SIESTA 5.4.2 calculations at the PBE level supplied the formation energy, mean nearest-neighbour distance and density of the 13 crystals of four elements collected here. Mean atomic masses are fixed by the formula alone and are not outputs of the calculations.

```
crystal             formation energy (eV/atom)  mean nearest-neighbour distance (Å)  mean atomic mass (u)  density (g/cm³)
Li4C2SO5 (C2)                          -1.6365                                 1.56                 13.65            2.000
TiV2WO10 (Pmn2_1)                      -2.4474                                 1.75                 35.26            3.703
KLaCrO4 (Cmmm)                         -2.4694                                 2.10                 42.00            5.182
Mg2Ag2CO (R3m)                         -0.0293                                 2.30                 48.73            5.463
Al4SbAs2P (Cm)                         -0.4230                                 2.47                 51.31            3.450
Al4Ga2As5P (P3m1)                      -0.4652                                 2.47                 54.41            3.834
InB3Sb2P2 (R3m)                         0.2059                                 2.15                 56.59            4.986
TaNbMoSi6 (P222_1)                     -0.4964                                 2.57                 59.81            6.924
MgIn2SbP (P6_3mc)                      -0.1642                                 2.80                 81.34            4.937
AlGaInSb3 (Cm)                         -0.1545                                 2.73                 96.13            4.934
InAg9AuSn (P4mm)                       -0.0232                                 2.96                116.78           10.253
PtIrSiGe (Pm)                          -0.5331                                 2.46                122.00           12.870
Au4Pb2SbP3 (Cm)                         0.0313                                 2.48                141.70            9.771
```

A higher density generally goes with a higher mean atomic mass here, although individual crystals may not follow it. The rule does not hold for every pair. Mg2Ag2CO has a higher density than AlGaInSb3 (5.463 g/cm³ against 4.934 g/cm³), yet a lower mean atomic mass (48.73 u against 96.13 u). Each atom of AlGaInSb3 occupies 32.36 Å³, each atom of Mg2Ag2CO only 14.81 Å³. Since density equals mean atomic mass divided by volume per atom, this difference in volume is enough to make AlGaInSb3 the less dense crystal despite its heavier atoms. Li4C2SO5 has the lowest density in the set, 2.000 g/cm³, while that of PtIrSiGe is the highest, at 12.870 g/cm³. The 4 crystals that contain oxygen have a mean density of 4.087 g/cm³, against 6.884 g/cm³ for the rest.